To get a feel for how such data can be read, we start from a table of 12 crystals of space group R-3m. Their density, formation energy and volume per atom were calculated with PBE in VASP 6.6.1.

| crystal | density (g/cm³) | formation energy (eV/atom) | volume per atom (Å³) |
|---|---|---|---|
| Ta2Nb2MoC5 | 10.553 | −0.4858 | 11.1 |
| Mo3N2 | 9.214 | −0.0957 | 11.4 |
| Ni3Pb2S2 | 8.444 | −0.3308 | 18.4 |
| Nb8C5 | 7.666 | −0.5879 | 13.4 |
| SiGe5N8 | 6.011 | −0.1018 | 9.9 |
| AlCu | 5.440 | −0.1203 | 13.8 |
| LiNbN2 | 5.064 | −0.9583 | 10.5 |
| Fe3Co3S8 | 4.896 | −0.4151 | 14.6 |
| CaTi4Se8 | 4.505 | −1.2790 | 24.5 |
| Ti3Si3N8 | 4.120 | −1.0029 | 9.8 |
| SiGeO4 | 2.376 | −2.1138 | 19.2 |
| NaHF2 | 2.076 | −2.2579 | 12.4 |

For these crystals, the formation energy varies without any clear link to the volume per atom. Of all the crystals listed, CaTi4Se8 has the largest volume per atom (24.5 Å³) and Ti3Si3N8 the smallest (9.8 Å³).